For 7 point defects in crystals that contain selenium, change in volume per atom, distance to the site's neighbours and maximum atomic spin moment were calculated with rev-vdW-DF2 using VASP 6.6.1. The results are given below.

| crystal | crystal structure | defect | change in volume (%) | mean distance to neighbours (Å) | max. spin moment of an atom (μB) |
|---|---|---|---|---|---|
| BiSeI | Pnma | S-doped, cell of 24 atoms | -1.555 | 2.77 | 0.32 |
| Mo2TeSe2S | P3m1 | 25% Cl | -0.336 | 2.59 | 0.78 |
| WMoTe2Se2 | Pm | Fe-doped, cell of 24 atoms | -0.925 | 2.52 | 1.42 |
| ZrVSe2S2 | P-3m1 | 12.5% As | -1.598 | 2.51 | 1.01 |
| WSe2 | P6_3/mmc | 12.5% Fe, +4.5% biaxial strain in the (0001) plane | -0.964 | 2.48 | 1.71 |
| Ga2In2Se3S | P3m1 | Mn-doped, cell of 32 atoms | -1.409 | 2.43 | 3.80 |
| WMoSe2S2 | P-6m2 | 25% Fe | -0.598 | 2.36 | 1.80 |

A larger maximum atomic spin moment mostly goes with a smaller distance to the site's neighbours in this table. Compared with ZrVSe2S2 with 12.5% As, Fe-doped WMoTe2Se2 has a larger maximum atomic spin moment (1.42 μB against 1.01 μB) but a larger distance to the site's neighbours (2.52 Å against 2.51 Å), contrary to the tendency. The 3 crystals that contain tungsten have a mean distance to the site's neighbours of 2.45 Å. For the others the mean is 2.58 Å.